### Density of states near the Fermi level, distance to the site's neighbours and change in volume per atom across boron-doped crystals

The table lists density of states near the Fermi level, distance to the site's neighbours and change in volume per atom for 11 boron-doped crystals. All values were calculated with r2SCAN in the unnamed plane-wave code.

```
crystal     crystal structure                     defect  DOS within 0.4 eV of the Fermi level (states/eV per atom)  mean distance to neighbours (Å)  change in volume (%)
TiTa3C4                 Pm-3m  B-doped, cell of 32 atoms                                                        0.3                             2.22                 0.570
WSiC2                     R3m  B-doped, cell of 28 atoms                                                        0.3                             1.72                -2.260
Sn                    diamond  B-doped, cell of 32 atoms                                                        0.1                             2.35                -4.196
Si2GeC                    R3m  B-doped, cell of 64 atoms                                                        0.1                             2.08                 0.397
Si3Ge2SnC2               P3m1  B-doped, cell of 32 atoms                                                        0.1                             1.98                 0.298
HfTa2Nb2C5                R3m  B-doped, cell of 30 atoms                                                        0.3                             2.27                 0.542
Ti4TaAl2C3                R3m  B-doped, cell of 40 atoms                                                        0.3                             2.16                 0.769
Co3CuN                  Pm-3m  B-doped, cell of 40 atoms                                                        0.5                             1.88                 0.801
Nb6AlSiC4               P-6m2  B-doped, cell of 48 atoms                                                        0.4                             2.25                 0.306
Y4HfN5                   I4/m  B-doped, cell of 30 atoms                                                        0.1                             2.43                 2.084
Si4Ge3C                    Cm  B-doped, cell of 32 atoms                                                        0.1                             2.09                 0.647
```

The change in volume per atom ranges from -4.196 % for B-doped Sn to 2.084 % for B-doped Y4HfN5. There is no clear link between change in volume per atom and density of states near the Fermi level in these data.